The table below gives the mean nearest-neighbour distance and work function of 8 films that contain nickel, all calculated with r2SCAN in the unnamed plane-wave code.

```
crystal        crystal structure                     film  mean nearest-neighbour distance (Å)  work function (eV)
GaNiPdAs(010)             Pmn2_1                   11.3 Å                               2.4003               4.870
NiRuSi4(101)              P4/mmm                   12.7 Å                               2.3053               5.131
NiW(110)                  P4/mmm                    5.6 Å                               2.5513               4.348
NiPtGe(100)                 Pmmn                    4.2 Å                               2.3571               4.904
TiNiCu2(001)                   –  12 Å, Ni at the surface                               2.4286               4.545
InNi3(0001)             P6_3/mmc                   10.4 Å                               2.5018               4.709
VNi2(100)                   Immm                    6.2 Å                               2.3915               4.405
La2Ni2Sn(100)             P4/mbm                    7.5 Å                               2.5784               2.474
```

On the whole, crystals with a larger mean nearest-neighbour distance have a smaller work function, though not without exceptions. There are exceptions, such as InNi3(0001) compared with VNi2(100). The mean nearest-neighbour distance is larger for InNi3(0001), at 2.5018 Å rather than 2.3915 Å, and yet the work function is larger, at 4.709 eV rather than 4.405 eV. The mean nearest-neighbour distance ranges from 2.3053 Å for NiRuSi4(101) up to 2.5784 Å for La2Ni2Sn(100).